**Shear modulus, elastic constant C11 and Poisson's ratio for a set of crystals that contain selenium**

Calculations with the unnamed code at the PBEsol level have now been completed for 16 crystals that contain selenium, and the table gives their shear modulus, elastic constant C11 and Poisson's ratio.

```
crystal             shear modulus (GPa)  C11 (GPa)  Poisson's ratio
Na3TaSe3S (R3m)                     3.3      11.80           0.3155
WPbSe4 (I4_1/a)                     8.5      60.31           0.3902
MgAg2SiSe4 (I-42m)                 14.7      69.16           0.3802
Hg2SeS (P3m1)                      14.8      75.94           0.3765
Zn3HgTe2Se2 (P3m1)                 20.1      76.62           0.3273
In2CuBiSe2 (I-4m2)                 14.7      77.62           0.3663
LiTaSe3 (R3c)                      22.0      84.56           0.3145
TaCu3Se4 (P-43m)                   25.0      85.35           0.2401
Cd4Hg2SeS5 (P3m1)                  16.6      87.62           0.3716
LiTa2AgSe6 (R3)                    18.4      89.71           0.3632
Pb3TeSeS (P3m1)                    29.5      89.97           0.2623
ZnCu2GeSe4 (I-4)                   29.5      94.47           0.3148
Sr2CdSe2F2 (P-4m2)                 28.0     105.96           0.2814
Cd2SeO (P-4m2)                     13.7     107.87           0.4079
ZnAl4As4Se (R3m)                   37.2     127.47           0.2747
NiSe (NiAs type)                   30.2     188.66           0.3984
```

Crystals with a higher elastic constant C11 mostly have a higher shear modulus as well, though not in every case. For Cd2SeO and LiTaSe3, things go the other way: Cd2SeO leads in elastic constant C11 with 107.87 GPa against 84.56 GPa, but its shear modulus is lower, at 13.7 GPa compared with 22.0 GPa. Of the crystals listed, 3 contain zinc. Their mean shear modulus is 28.9 GPa, while the remaining ones average 18.4 GPa. With almost equal elastic constants C11, 105.96 GPa for Sr2CdSe2F2 and 107.87 GPa for Cd2SeO, the two still differ in shear modulus: 28.0 GPa against 13.7 GPa.